**Minimum direct gap, ionisation energy and electron affinity for a set of films that contain magnesium**

For 9 films that contain magnesium, the minimum direct gap, ionisation energy and electron affinity were calculated with PBEsol using Quantum ESPRESSO 7.5 and are given below.

```
crystal,crystal structure,film,minimum direct gap (eV),ionisation energy (eV),electron affinity (eV)
NaMgF3(100),Pnma,11.0 Å,5.93,8.1,2.18
CaMgC2N4(010),C2/m,3.4 Å,3.86,5.7,1.87
Mg4ZnO5(110),I4/mmm,6.3 Å,3.03,4.9,2.34
MgZn2S3(11-20),R3m,5.8 Å,2.88,6.2,3.30
Mg2Zn2Te3S(010),Cm,4.3 Å,2.75,5.8,3.07
MgSe(110),zinc blende,10.5 Å,2.71,6.2,3.53
MgZn3Cd2S6(10-10),P31m,11.7 Å,2.23,6.2,3.95
Mg3Te2Se(110),–,"12 Å, Se at the surface",0.83,4.6,4.00
Mg3ZnO4(010),C2/m,4.5 Å,0.71,4.3,3.62
```

In most cases, the electron affinity is smaller where the minimum direct gap is larger. One departure is seen for NaMgF3(100), whose minimum direct gap of 5.93 eV is larger than the 3.86 eV of CaMgC2N4(010), while its electron affinity of 2.18 eV is larger than the 1.87 eV of CaMgC2N4(010).